### The defect formation energy and outward shift of the neighbours of silicon vacancies in crystals that contain silicon

The table lists the defect formation energy and outward shift of the neighbours of 20 silicon vacancies in crystals that contain silicon, all calculated with r2SCAN in VASP.

| crystal | crystal structure | defect | defect formation energy (eV) | mean outward shift of neighbours (Å) |
|---|---|---|---|---|
| Zr2TiPtSi4 | Pm | Si vacancy (next to 2 Pt, 2 Si, 2 Ti and 3 Zr), cell of 31 atoms | 0.64 | -0.056 |
| PdRuSi4 | R-3m | Si vacancy (10-fold site), cell of 23 atoms | 1.18 | 0.003 |
| HfTi3Si8 | Amm2 | Si vacancy (next to 2 Hf, 4 Si and 2 Ti), cell of 35 atoms | 1.27 | -0.002 |
| Co4Si3Ge | R3 | Si vacancy, cell of 31 atoms | 1.88 | -0.015 |
| Si2GeSn | P-4m2 | Si vacancy, cell of 31 atoms | 2.13 | -0.202 |
| Si6Ge5C | Cm | Si vacancy (site 3 of 4), cell of 35 atoms | 2.16 | -0.293 |
| ZrTiWSi6 | P2 | Si vacancy (next to 9 Si, 1 Ti, 1 W and 3 Zr), cell of 35 atoms | 2.23 | -0.007 |
| Si5GeSn2 | P-42m | Si vacancy (next to 1 Ge, 1 Si and 2 Sn), cell of 31 atoms | 2.26 | -0.168 |
| Si9Sn | Cm | Si vacancy (site 3 of 9), cell of 29 atoms | 2.35 | -0.581 |
| Si10Ge12SnPb | P1 | Si vacancy (site 6 of 10), cell of 23 atoms | 2.55 | -0.277 |
| Si5Ge7 | R3 | Si vacancy (site 3 of 5), cell of 23 atoms | 3.19 | -0.247 |
| SiGe | Imm2 | Si vacancy (site 3 of 5), cell of 31 atoms | 3.25 | -0.072 |
| Si7Ge | Pm | Si vacancy (site 3 of 7), cell of 31 atoms | 3.71 | -0.144 |
| Si5Ge | Cmc2_1 | Si vacancy (site 2 of 5), cell of 35 atoms | 3.87 | -0.094 |
| Si11Ge | Pmm2 | Si vacancy (site 6 of 7), cell of 23 atoms | 3.90 | -0.091 |
| SiC | P6_3mc | Si vacancy (site 3 of 3), cell of 47 atoms | 7.29 | 0.257 |
| Si5GeC6 | P3m1 | Si vacancy (site 3 of 5), cell of 47 atoms | 7.30 | 0.271 |
| Si3Ge3N8 | Pm | Si vacancy (site 1 of 3), cell of 27 atoms | 10.90 | 0.376 |
| Si5GeN8 | Pm | Si vacancy (site 4 of 5), cell of 27 atoms | 11.84 | 0.105 |
| SiGeO4 | C222_1 | Si vacancy, cell of 23 atoms | 15.48 | -0.265 |

The outward shift of the neighbours ranges from -0.581 Å for the Si vacancy in Si9Sn to 0.376 Å for the Si vacancy in Si3Ge3N8. We find no clear connection between the defect formation energy and the outward shift of the neighbours among these crystals.